### Ionisation energy, effective electron mass and band gap, calculated for sheets that contain selenium

For each of 6 sheets that contain selenium, the table gives the ionisation energy, effective electron mass and band gap as calculated with rev-vdW-DF2 in Quantum ESPRESSO.

| crystal | form | ionisation energy (eV) | electron mass (mₑ) | band gap (eV) |
|---|---|---|---|---|
| MoSe2 | single layer | 5.540 | 0.555 | 1.5 |
| AgBiP2Se6 | 2 layers | 5.665 | 0.190 | 1.3 |
| CdPSe3 | 2 layers | 5.839 | 0.142 | 1.2 |
| AlIn2Se3 | 2 layers | 5.852 | 0.170 | 1.3 |
| ZrSeS | 2 layers | 6.071 | 0.542 | 0.6 |
| Bi2Se3 | single layer | 6.154 | 0.109 | 0.9 |

The band gap and the ionisation energy broadly run in opposite directions: crystals with a larger band gap generally have a lower ionisation energy. For AlIn2Se3 and CdPSe3 the order is different: AlIn2Se3 has the larger band gap (1.3 eV versus 1.2 eV), while its ionisation energy (5.852 eV) is higher than that of CdPSe3 (5.839 eV). Of all the entries, Bi2Se3 has the highest ionisation energy, at 6.154 eV. The lowest ionisation energy, 5.540 eV, is found for MoSe2.